**Change in volume per atom and distance to the site's neighbours across point defects in crystals that contain tin**

Below you'll find 12 point defects in crystals that contain tin with their change in volume per atom and distance to the site's neighbours. These are calculated values. The method was PET-OMat-S, run in UPET 0.3.1.

```
crystal      crystal structure                      defect  change in volume (%)  mean distance to neighbours (Å)
WSnO5                       C2  Al-doped, cell of 28 atoms                  -2.6                           1.9639
PtSnS                    P2_13   N-doped, cell of 24 atoms                  -2.6                           2.3490
Si2Ge9Sn                  P3m1  Ga-doped, cell of 48 atoms                  -1.2                           2.4524
TiCd2SnO6                   R3  Ga-doped, cell of 40 atoms                  -1.2                           2.0466
Si6Ge3Sn                  Imm2   P-doped, cell of 30 atoms                  -0.5                           2.3824
SiSn2Pb                   Pmm2                    12.5% In                  -0.4                           2.8688
Si2Ge5Sn                  P3m1  Sb-doped, cell of 32 atoms                   0.3                           2.6366
CdSnO3                     R-3  In-doped, cell of 40 atoms                   0.4                           2.2043
Si5Sn                     P3m1                       5% Ga                   0.7                           2.4322
AlAg6Sn                   Pmm2  Cd-doped, cell of 32 atoms                   0.8                           2.9926
Si2Ge2Sn                   R3m  As-doped, cell of 30 atoms                   1.0                           2.6316
InCu4Au3Sn4               P4mm  Cd-doped, cell of 24 atoms                   1.1                           2.9265
```

Cd-doped AlAg6Sn comes out with the largest distance to the site's neighbours, 2.9926 Å. At the other end is Al-doped WSnO5, with 1.9639 Å. Crystals with a larger change in volume per atom mostly have a larger distance to the site's neighbours as well. It is a tendency, not a strict rule.

In-doped CdSnO3 and Ga-doped Si2Ge9Sn go against this. In-doped CdSnO3 has the larger change in volume per atom, 0.4 % against -1.2 %. Yet its distance to the site's neighbours is smaller, 2.2043 Å against 2.4524 Å. Another exception is Si5Sn with 5% Ga compared with SiSn2Pb with 12.5% In. Si5Sn with 5% Ga has the larger change in volume per atom, at 0.7 % against -0.4 %. Its distance to the site's neighbours is nonetheless smaller, at 2.4322 Å against 2.8688 Å for SiSn2Pb with 12.5% In. Averaged over the 3 crystals that contain oxygen, the distance to the site's neighbours is 2.0716 Å. For the rest it is 2.6302 Å.